Table of band gaps for crystals of space group P2_13

For 6 crystals of space group P2_13, the band gaps were calculated with r2SCAN, using VASP, and are given in the following table. The structures used here are those obtained earlier by relaxation with PBEsol. The column of mean atomic masses does not derive from the calculations. It follows from the composition given by the formula.

<table>
<tr><th>crystal</th><th>mean atomic mass (u)</th><th>band gap (eV)</th></tr>
<tr><td>ZrSb</td><td>106</td><td>0.000</td></tr>
<tr><td>GaRh</td><td>86</td><td>0.000</td></tr>
<tr><td>FeSi</td><td>42</td><td>0.319</td></tr>
<tr><td>NaIO3</td><td>40</td><td>4.204</td></tr>
<tr><td>NaBrO3</td><td>30</td><td>4.940</td></tr>
<tr><td>NaClO3</td><td>21</td><td>6.197</td></tr>
</table>

The mean atomic mass and the band gap tend to move in opposite directions across the table. A mean band gap of 5.114 eV is found for the 3 crystals that contain oxygen, and one of 0.106 eV for the rest.